For 8 films with (11-20) faces that contain germanium, the table lists surface energy relative to the bulk and H2, minimum direct gap, electron affinity and ionisation energy as calculated at the PBE level in VASP.

| crystal | crystal structure | film | surface energy against bulk and H2 (J/m²) | minimum direct gap (eV) | electron affinity (eV) | ionisation energy (eV) |
|---|---|---|---|---|---|---|
| SiGe(11-20) | wurtzite | 3.9 Å, H-capped | 0.205 | 3.19 | 2.6 | 5.53 |
| SiGe3Sn2(11-20) | P3m1 | 4.2 Å, H-capped | 0.273 | 1.92 | 3.4 | 4.98 |
| Si3Ge(11-20) | R3m | 5.9 Å, H-capped | 0.166 | 1.50 | 3.3 | 4.83 |
| Si2GeSn(11-20) | P3m1 | 8.2 Å, H-capped | 0.185 | 1.71 | 3.4 | 4.77 |
| SiGe3(11-20) | R3m | 6.0 Å, H-capped | 0.263 | 1.50 | 3.3 | 4.68 |
| Ge(11-20) | P6_3/mmc | 8.1 Å, H-capped | 0.329 | 1.49 | 3.3 | 4.67 |
| SiGe5(11-20) | P3m1 | 6.1 Å, H-capped | 0.270 | 1.52 | 3.4 | 4.67 |
| SiGe2Sn(11-20) | R3m | 8.4 Å, H-capped | 0.223 | 1.16 | 3.6 | 4.58 |

I see a general tendency for minimum direct gap and ionisation energy to increase together. SiGe5(11-20) goes against this. Its minimum direct gap is larger than that of Si3Ge(11-20) (1.52 eV against 1.50 eV), yet its ionisation energy is lower (4.67 eV against 4.83 eV). The minimum direct gap is largest for SiGe(11-20) and smallest for SiGe2Sn(11-20).